**Defect formation energy and gap between filled and empty levels of point defects in crystals that contain tellurium**

The table lists the defect formation energy and gap between filled and empty levels of 7 point defects in crystals that contain tellurium, calculated with r2SCAN in VASP.

```
crystal        crystal structure                                                defect  defect formation energy (eV)  gap between filled and empty levels (eV)
CuAgHgGeTe4                  I-4                   Ge-on-Ag antisite, cell of 32 atoms                           1.5                                     0.000
MgZnCdTe3                   P3m1     Zn-on-Mg antisite (site 2 of 2), cell of 48 atoms                           1.0                                     1.499
Al8Te4SeS3                     –     Al vacancy (site 3 of 4), sheet, cell of 31 atoms                           1.4                                     0.000
Ga2In2Te5S                    Cm            Ga vacancy (site 2 of 2), cell of 29 atoms                           1.9                                     0.000
ZnCd2Hg3Te3S3                 Cm     Te-on-Hg antisite (site 2 of 2), cell of 36 atoms                           1.8                                     0.111
Mg3Te2Se                   I-4m2  Mg vacancy (next to 2 Se and 2 Te), cell of 29 atoms                           4.6                                     1.129
La5AgTe8                     I-4     Ag-on-Te antisite (site 1 of 2), cell of 28 atoms                           2.8                                     0.000
```

Comparing defect formation energy with gap between filled and empty levels for these crystals gave no clear tendency in either direction.

The defects were neutral, and their energies were for atoms exchanged with the pure elements.